The table lists mean nearest-neighbour distance and in-plane Young's modulus for 7 sheets that contain aluminium, calculated with SevenNet-0 in SevenNet 0.13.0.

| crystal | mean nearest-neighbour distance (Å) | in-plane Young's modulus (N/m) |
|---|---|---|
| Al4In2TeSe3S2 | 2.4514 | 47 |
| Al5InTeSe3S2 | 2.4338 | 51 |
| Al6TeSe3S2 | 2.4307 | 53 |
| AlN | 1.7992 | 110 |
| Al3BN4 | 1.6264 | 119 |
| AlBN2 | 1.5344 | 122 |
| AlB3N4 | 1.5025 | 131 |

The mean nearest-neighbour distance ranges from 1.5025 Å for AlB3N4 up to 2.4514 Å for Al4In2TeSe3S2. Here the in-plane Young's modulus and the mean nearest-neighbour distance put the crystals in exactly opposite orders.